Calculations with PBEsol in VASP 6.6.1 were carried out for 14 films with (110) faces, and the resulting electron affinity and ionisation energy are collected in the table. Prior to these calculations, the geometries were relaxed using another method, PBE.

| crystal | crystal structure | film | electron affinity (eV) | ionisation energy (eV) |
|---|---|---|---|---|
| NbN(110) | I4_1md | 7.2 Å | 2.77 | 2.866 |
| TiC(110) | zinc blende | 8.4 Å | 3.41 | 3.489 |
| CsAu(110) | CsCl type | 15.5 Å | 2.61 | 3.858 |
| TiNiSi(110) | half-Heusler | 3.9 Å | 4.07 | 4.181 |
| SiGe(110) | zinc blende | 9.9 Å, H-capped | 3.50 | 4.508 |
| InSb(110) | – | 9 Å, Sb at the surface | 3.93 | 4.629 |
| InAs(110) | zinc blende | 17.5 Å | 4.55 | 4.844 |
| CaHF(110) | half-Heusler | 11.6 Å | 0.89 | 4.869 |
| B2SbP(110) | – | 8 Å, P at the surface | 4.80 | 4.911 |
| GeSn(110) | zinc blende | 4.4 Å, H-capped | 3.53 | 4.923 |
| Si(110) | diamond | 3.9 Å, H-capped | 3.07 | 5.118 |
| CsTlBrCl(110) | P4mm | 3.4 Å | 1.99 | 5.264 |
| AlCuS2(110) | I-42d | 9.4 Å | 4.12 | 5.596 |
| SiO2(110) | C222_1 | 4.4 Å | 3.05 | 8.385 |

Of all entries, SiO2(110) has the highest ionisation energy, at 8.385 eV, while NbN(110) has the lowest ionisation energy, at 2.866 eV. When electron affinity is compared with ionisation energy, no clear pattern is found for these crystals. Si(110) and SiO2(110) have almost the same electron affinity (3.07 eV and 3.05 eV), but clearly differ in ionisation energy (5.118 eV and 8.385 eV).